We calculated minimum direct gaps for 16 crystals that contain niobium with PBE, using SIESTA, and put the results in the table below. Before any of this, the crystal structures were relaxed using r2SCAN. Just to be clear, the mean atomic mass comes from the formula, not from the calculations.

| crystal | minimum direct gap (eV) | mean atomic mass (u) |
|---|---|---|
| Li2NbVO6 (P4/m) | 0.978 | 25 |
| Ca2ScNbO6 (P4/mmm) | 1.419 | 31 |
| Li2NbSbO6 (P4/m) | 2.295 | 32 |
| ScNbO4 (P-4m2) | 2.092 | 34 |
| Li2TaNbO6 (P4/m) | 2.346 | 38 |
| YNbO4 (P2_1/c) | 2.093 | 41 |
| YNbO4 (P-4m2) | 2.031 | 41 |
| NbO2 (I4_1/a) | 0.552 | 42 |
| CsScNb2O7 (P4/mmm) | 1.456 | 43 |
| Ta2NbVO10 (Pm) | 1.555 | 48 |
| LaNbO4 (P-4m2) | 2.048 | 49 |
| Ba2YNbO6 (Fm-3m) | 2.963 | 55 |
| LuNbO4 (P-4m2) | 1.933 | 55 |
| Ba2NbInO6 (P4/mmm) | 1.392 | 58 |
| ScNbPb2O6 (P4/mmm) | 1.397 | 65 |
| NbFeSb (half-Heusler) | 1.104 | 90 |

Between minimum direct gap and mean atomic mass there's no clear relation in this table. If you split off the 3 crystals that contain yttrium, their average minimum direct gap is 2.362 eV, compared with 1.582 eV for the others.

The minimum direct gap of Ca2ScNbO6 is 1.419 eV, that of Ba2NbInO6 is 1.392 eV, so hardly any difference. Their mean atomic mass, though, is 31 u versus 58 u. In the series ScNbO4 2.092 eV, YNbO4 (P-4m2) 2.031 eV, LaNbO4 2.048 eV, only one element changes down its group, but minimum direct gap goes up and down.

The calculations say nothing about whether each of these crystals can be made, and some of them exist only on paper.